CP2K 2026.2 calculations at the rev-vdW-DF2 level gave the volumes per atom of 13 crystals that contain germanium shown in the table. The column of mean atomic mass is derived from the formula of each crystal rather than calculated.

| crystal | structure | volume per atom (Å³) | mean atomic mass (u) |
|---|---|---|---|
| GeSnC8 | R3m | 8.95 | 28.7 |
| Si3GeSnC3 | P3m1 | 14.46 | 39.0 |
| Si3Ge4C | P3m1 | 19.53 | 48.3 |
| Ge2SeS | R-3m | 21.80 | 64.1 |
| GeSe | Pnma | 24.13 | 75.8 |
| Ga3GeSbSe7 | P3m1 | 23.75 | 79.7 |
| NbGe | zinc blende | 25.22 | 82.8 |
| RuGe | P2_13 | 14.85 | 86.8 |
| AlGe2SbTe5 | P3m1 | 29.38 | 103.6 |
| ScGeSbTe4 | R3m | 30.86 | 107.1 |
| GeSb2Te4 | R3m | 32.36 | 118.1 |
| PtIrSiGe | Pm | 15.65 | 122.0 |
| GeBi2Te4 | R3m | 33.83 | 143.0 |

Crystals with a larger volume per atom mostly also have a higher mean atomic mass. The trend is broken by NbGe and PtIrSiGe. With 25.22 Å³, NbGe has a larger volume per atom than PtIrSiGe with 15.65 Å³, but the mean atomic mass of NbGe (82.8 u) is lower than that of PtIrSiGe (122.0 u). Ge2SeS and RuGe also deviate from the trend: Ge2SeS has the larger volume per atom (21.80 Å³ against 14.85 Å³), but its mean atomic mass is lower (64.1 u against 86.8 u). The largest volume per atom in the table is that of GeBi2Te4, 33.83 Å³, and the smallest is that of GeSnC8, 8.95 Å³.